The table below gives the density and volume per atom of 9 crystals of space group Pm-3m, as calculated with revPBE in VASP. It should be understood that the mean atomic mass follows from the formula and is not a calculated result.

| crystal | mean atomic mass (u) | density (g/cm³) | volume per atom (Å³) |
|---|---|---|---|
| Tl | 204.38 | 9.38 | 36.2 |
| Re | 186.21 | 18.01 | 17.2 |
| In | 114.82 | 6.23 | 30.6 |
| Ag | 107.87 | 8.28 | 21.6 |
| Mo | 95.95 | 8.91 | 17.9 |
| As | 74.92 | 6.04 | 20.6 |
| V | 50.94 | 5.65 | 15.0 |
| Ti | 47.87 | 4.19 | 19.0 |
| P | 30.97 | 3.50 | 14.7 |

Of the crystals in the table, Tl has the largest volume per atom, at 36.2 Å³, and P the smallest, at 14.7 Å³. In general, a higher mean atomic mass is accompanied by a larger volume per atom, though the relation is not strict. An exception is found in Re and As. The mean atomic mass of Re is higher (186.21 u against 74.92 u), but its volume per atom, at 17.2 Å³, is smaller than that of As, at 20.6 Å³.